Point defects in crystals that contain vanadium: maximum shift of a host atom and outward shift of the neighbours

Here you find calculated maximum shift of a host atom and outward shift of the neighbours for 10 point defects in crystals that contain vanadium. The method is PET-OMat-S, and the program is UPET.

| crystal | crystal structure | defect | max. shift of a host atom (Å) | mean outward shift of neighbours (Å) |
|---|---|---|---|---|
| TaNbV2O8 | Cmm2 | O vacancy (site 1 of 4), cell of 23 atoms | 0.339 | 0.229 |
| VInSi2O8 | I-4m2 | Si vacancy (site 1 of 2), cell of 35 atoms | 0.714 | 0.207 |
| TaVRe2O8 | Cmmm | Re vacancy, cell of 23 atoms | 0.299 | 0.150 |
| VAlSe4 | I-4 | Al-on-V antisite, +1.2% biaxial strain in the (001) plane, cell of 30 atoms | 0.138 | 0.111 |
| Nb2VCN2 | I4/mmm | Nb-on-V antisite, cell of 30 atoms | 0.070 | 0.066 |
| TaVC2 | P4/mmm | V vacancy, cell of 31 atoms | 0.065 | 0.049 |
| V2SiS2N2 | P-6m2 | Si-on-S antisite, cell of 28 atoms | 0.153 | 0.001 |
| VNiSi | half-Heusler | V-on-Ni antisite, cell of 24 atoms | 0.017 | 0.001 |
| VCu3Se4 | P-43m | V-on-Cu antisite, cell of 32 atoms | 0.046 | −0.008 |
| VMoB4 | Pmmm | V vacancy, cell of 23 atoms | 0.036 | −0.032 |

As a rule, a larger outward shift of the neighbours comes with a larger maximum shift of a host atom. There may be exceptions. Take the Nb-on-V antisite in Nb2VCN2 and the Si-on-S antisite in V2SiS2N2. The outward shift of the neighbours of the Nb-on-V antisite in Nb2VCN2 is larger (0.066 Å vs. 0.001 Å), but its maximum shift of a host atom is smaller (0.070 Å vs. 0.153 Å). This goes against the trend. The mean maximum shift of a host atom is 0.451 Å for the 3 crystals that contain oxygen. It is 0.075 Å for the remaining crystals.